Calculations with PBEsol in the unnamed plane-wave code were carried out for 17 films with (110) faces that contain oxygen. The table gives the resulting ionisation energy, surface energy and minimum direct gap.

| crystal | crystal structure | film | ionisation energy (eV) | surface energy (J/m²) | minimum direct gap (eV) |
|---|---|---|---|---|---|
| TiO2(110) | I4_1/amd | 6.7 Å | 6.5 | 1.38 | 2.2 |
| LaTaO4(110) | Cmc2_1 | 7.6 Å | 5.8 | 0.97 | 3.9 |
| Ca3CdO4(110) | P4/mmm | 9.5 Å | 4.2 | 0.70 | 2.2 |
| SiO2(110) | rutile | 5.9 Å | 8.1 | 1.05 | 4.2 |
| Ba2YNbO6(110) | Fm-3m | 8.9 Å | 5.4 | 1.32 | 2.4 |
| Sr2HfSiO6(110) | Fm-3m | 8.2 Å | 5.2 | 2.44 | 1.3 |
| ZnMoO4(110) | P2/c | 10.8 Å | 8.1 | 0.61 | 2.5 |
| TaGaO4(110) | I4_1/amd | 9.1 Å | 7.6 | 0.98 | 3.4 |
| MgZn4O5(110) | I4/mmm | 8.5 Å | 5.0 | 0.80 | 1.4 |
| AlWO4(110) | C2/m | 9.7 Å | 5.4 | 1.55 | 1.0 |
| Sc2Si2O7(110) | C2/m | 15.2 Å | 7.2 | 0.96 | 4.2 |
| GaPO4(110) | C222_1 | 5.0 Å | 8.4 | 0.50 | 4.5 |
| WSiO4(110) | I4_1md | 4.3 Å | 5.7 | 0.92 | 0.6 |
| SnO2(110) | Pbcn | 3.7 Å | 7.7 | 1.15 | 1.7 |
| Ba4P2O(110) | Cmce | 16.2 Å | 2.6 | 0.56 | 1.1 |
| BeO(110) | P4_2/mnm | 4.9 Å | 7.3 | 1.59 | 5.1 |
| NbBiO4(110) | Cmc2_1 | 7.6 Å | 6.7 | 0.51 | 2.7 |

The highest surface energy in the table belongs to Sr2HfSiO6(110), at 2.44 J/m². The lowest belongs to GaPO4(110), at 0.50 J/m². For these crystals, knowing the minimum direct gap gives little indication of the surface energy.